I calculated the formation energy, density and volume per atom for 12 crystals of three elements with r2SCAN+D3(BJ), using VASP 6.6.1, and put the results in the table below.

```
crystal   structure  formation energy (eV/atom)  density (g/cm³)  volume per atom (Å³)
In3SbTe6         Pm                     -0.3245              6.4                 31.91
Sb4Te5Se       C2/m                     -0.1611              6.3                 31.83
InBP2          P3m1                      0.0773              4.4                 17.89
NbMo3S8       P-6m2                     -1.0950              4.8                 18.20
WMoTe4           Cm                     -0.1938              8.5                 25.64
B2PN           Amm2                     -0.3019              2.2                 12.47
TaMoS4           Cm                     -1.1512              6.1                 18.51
NbWSe4         C2/m                     -0.7907              7.7                 21.24
La2Be3P4      P-6m2                     -0.7843              3.6                 22.02
Ta3ReS8       P-6m2                     -1.0536              7.1                 19.09
InB7N8           Cm                     -0.9846              2.8                 11.14
AlB3Sb4        C2/m                      0.3786              5.7                 20.00
```

There is a general tendency for the density to be higher where the volume per atom is larger, with some exceptions. La2Be3P4 doesn't fit that tendency. Its volume per atom is larger than that of TaMoS4 (22.02 Å³ against 18.51 Å³), yet its density is lower (3.6 g/cm³ against 6.1 g/cm³). Keep in mind that density is just mean atomic mass over volume per atom. If you use u and Å³, a factor of 1.6605 turns the result into g/cm³.